# Calculated formation energy, mean nearest-neighbour distance and density of crystals that contain silver

For 12 crystals that contain silver, we calculated the formation energy, mean nearest-neighbour distance and density with PET-OMat-S as implemented in UPET.

\begin{tabular}{lrrrr}
\hline
crystal & structure & formation energy (eV/atom) & mean nearest-neighbour distance (Å) & density (g/cm³) \\
\hline
AlAgHg2S4 & I-42m & -0.44 & 2.3982 & 5.698 \\
AlAgPtRh & Pmmm & -0.40 & 2.7183 & 11.841 \\
TiGa2Ag & P4/mmm & -0.28 & 2.8216 & 7.493 \\
Ag6TeSCl2 & C2 & -0.26 & 2.5770 & 5.902 \\
Rb3Ag2AuC6N6 & P-1 & -0.13 & 1.6271 & 2.751 \\
Al2Ni2Ag & R-3m & -0.12 & 2.5090 & 6.696 \\
Al5NiAg2 & Pmm2 & -0.10 & 2.6172 & 5.433 \\
Ag2Au & CdI2 type & -0.04 & 2.9157 & 12.814 \\
TiAlAg6 & Pmm2 & 0.02 & 2.8481 & 8.720 \\
MgHfTlAg & F-43m & 0.05 & 3.0073 & 10.212 \\
Mn2NiAg & P4/mmm & 0.11 & 2.5995 & 8.019 \\
NiAg & P-3m1 & 0.22 & 2.5752 & 9.630 \\
\hline
\end{tabular}

In most cases, the crystals with the higher density also have the larger mean nearest-neighbour distance. A departure from this pattern appears for Al2Ni2Ag and Al5NiAg2. The density is higher for Al2Ni2Ag (6.696 g/cm³) than for Al5NiAg2 (5.433 g/cm³), yet the mean nearest-neighbour distance is smaller for Al2Ni2Ag (2.5090 Å) than for Al5NiAg2 (2.6172 Å).